# Density and mean nearest-neighbour distance across crystals that contain niobium

I ran PET-OMat-S calculations in UPET for 14 crystals that contain niobium, and the table collects the resulting density and mean nearest-neighbour distance. The mean atomic mass column comes from the chemical formula alone, not from the calculations.

```
crystal     structure  density (g/cm³)  mean atomic mass (u)  mean nearest-neighbour distance (Å)
Sr2HfNbO6      P4/mmm             6.46                  54.3                                 2.22
TaNb2W3            P1            14.84                 153.0                                 2.77
NbCoRhRu         Pmmm            10.57                  89.0                                 2.69
Ta5Nb            P2/m            15.11                 166.3                                 2.86
Ba2ScNbO6        Amm2             5.74                  50.9                                 2.16
HfNbWC3          P3m1            11.90                  81.9                                 2.23
TaNbC2             Cm            10.91                  74.5                                 2.23
Li2NbMn3O8       C2/m             4.14                  28.5                                 1.95
NbAlBi             Cc             8.21                 109.6                                 2.83
ZrTiNb2Si4       Pmm2             5.56                  54.7                                 2.62
TiTa4NbC4        C2/m            11.89                  91.3                                 2.17
TaNb2Ru9        P-3m1            11.92                 106.4                                 2.76
BaSr2Nb3O9     P4/mmm             5.86                  49.0                                 2.22
NbIr2RuO8        Cmm2             8.66                  58.9                                 2.00
```

At the top end of the density column sits Ta5Nb with 15.11 g/cm³. At the bottom end sits Li2NbMn3O8 with 4.14 g/cm³. Crystals with a higher mean atomic mass tend to have a higher density as well, though this is a tendency rather than a strict rule.

NbAlBi and HfNbWC3 are a case where the trend breaks. Although NbAlBi has the higher mean atomic mass, at 109.6 u versus 81.9 u, its density is lower, at 8.21 g/cm³ versus 11.90 g/cm³. Heavier atoms do not make NbAlBi denser here, because they take up more room than those of HfNbWC3: 22.2 Å³ per atom against 11.4 Å³. Density is mean atomic mass over volume per atom, and in this case the larger volume wins out.